### Films that contain hafnium: electron affinity, ionisation energy and minimum direct gap

For 6 films that contain hafnium, the electron affinity, ionisation energy and minimum direct gap were calculated with PBEsol in VASP and are given below.

| crystal | crystal structure | film | electron affinity (eV) | ionisation energy (eV) | minimum direct gap (eV) |
|---|---|---|---|---|---|
| SrHf2PbO6(100) | I-42m | 8.6 Å | 2.80 | 5.718 | 2.9 |
| ZrHfO4(100) | I-4m2 | 8.0 Å | 2.86 | 6.785 | 4.3 |
| HfPt2TeSe5(010) | Cm | 3.8 Å | 4.93 | 5.446 | 0.5 |
| HfCdAs2O8(100) | I-4m2 | 3.4 Å | 5.01 | 6.987 | 2.0 |
| Hf3Sn3Te2S10(110) | – | 8 Å, Te at the surface | 5.30 | 5.611 | 0.3 |
| ZrHfS4(010) | P2_1/c | 9.4 Å | 5.63 | 6.385 | 0.8 |

Crystals with a higher ionisation energy tend to have a larger minimum direct gap as well. HfCdAs2O8(100) has a higher ionisation energy than SrHf2PbO6(100), 6.987 eV against 5.718 eV, but a smaller minimum direct gap, 2.0 eV against 2.9 eV. This runs against the trend. The largest minimum direct gap belongs to ZrHfO4(100) and the smallest minimum direct gap to Hf3Sn3Te2S10(110). The mean minimum direct gap is 3.1 eV for the 3 crystals that contain oxygen and 0.5 eV for all others.